### Calculated density and volume per atom of crystals of space group Amm2

Using SIESTA 5.4.2 with PBEsol, we computed the density and volume per atom for a set of 8 crystals of space group Amm2, listed in the table that follows. The column with the mean atomic mass needs no calculation, since it follows from the chemical formula.

```
crystal	density (g/cm³)	volume per atom (Å³)	mean atomic mass (u)
V3B2C	5.37	9.60	31.08
Ta3B2C	13.50	11.82	96.08
Nb3B2C	7.25	11.93	52.06
KLaRu2O6	6.54	12.10	47.61
Zn3CdO4	5.77	13.40	46.57
Ti2S3O	3.54	16.25	34.65
Mg5Zn3	3.62	18.21	39.71
Mg5Al3	2.11	19.93	25.31
```

The largest volume per atom belongs to Mg5Al3 and the smallest volume per atom to V3B2C, with 19.93 Å³ and 9.60 Å³ respectively. There is a general tendency for a larger volume per atom to come with a lower density, with some exceptions. An exception to this trend shows up with Nb3B2C and V3B2C. Although Nb3B2C has the larger volume per atom of the two (11.93 Å³ against 9.60 Å³), its density is higher, at 7.25 g/cm³ against 5.37 g/cm³. Why is Nb3B2C denser than V3B2C when its volume per atom is larger? Its atoms are heavier on average (52.06 u against 31.08 u), and that outweighs the extra volume.